# Crystals that contain vanadium: Debye temperature and basal-plane product of resistivity and mean free path

The table below lists the Debye temperature and basal-plane product of resistivity and mean free path of 18 crystals that contain vanadium, all calculated with PBEsol in VASP.

```
crystal,elastic Debye temperature (K),basal-plane product of resistivity and mean free path (×10⁻¹⁶ Ω m²)
VNi3 (I4/mmm),541.2,11.650
Ta3VN2 (P3m1),441.1,10.561
TaVN (P4/nmm),548.2,8.738
VN (WC type),1065.7,43.757
VWGe (I4mm),375.2,9.827
TaVW2 (P4/mmm),305.6,6.196
NbV (P4/mmm),247.0,4.229
NbVC2 (P-6m2),708.4,10.648
HfV2C3 (P-3m1),745.5,13.743
TaVC2 (P-3m1),636.8,11.971
VWSi4 (P4/mmm),679.0,15.727
NbV (P4/nmm),256.5,4.300
VWC2 (P-3m1),692.0,7.985
VAlC2 (R-3m),906.5,11.725
V3Pd2 (I4/mmm),369.5,7.682
VWN (R3m),423.7,9.236
TaVC (P3m1),486.9,27.799
NbVCN (P3m1),725.8,9.894
```

The largest basal-plane product of resistivity and mean free path in the table belongs to VN (43.757 ×10⁻¹⁶ Ω m²). The smallest basal-plane product of resistivity and mean free path belongs to NbV (P4/mmm) (4.229 ×10⁻¹⁶ Ω m²). Crystals with a larger basal-plane product of resistivity and mean free path tend to have a higher Debye temperature as well, though there are exceptions. Exceptions exist. Take TaVC: its basal-plane product of resistivity and mean free path, 27.799 ×10⁻¹⁶ Ω m², is larger than that of NbVCN, 9.894 ×10⁻¹⁶ Ω m². Yet its Debye temperature, 486.9 K, is lower than that of NbVCN, 725.8 K. A similar basal-plane product of resistivity and mean free path does not guarantee a similar Debye temperature. For VWGe the values are 9.827 ×10⁻¹⁶ Ω m² and 375.2 K, for NbVCN they are 9.894 ×10⁻¹⁶ Ω m² and 725.8 K.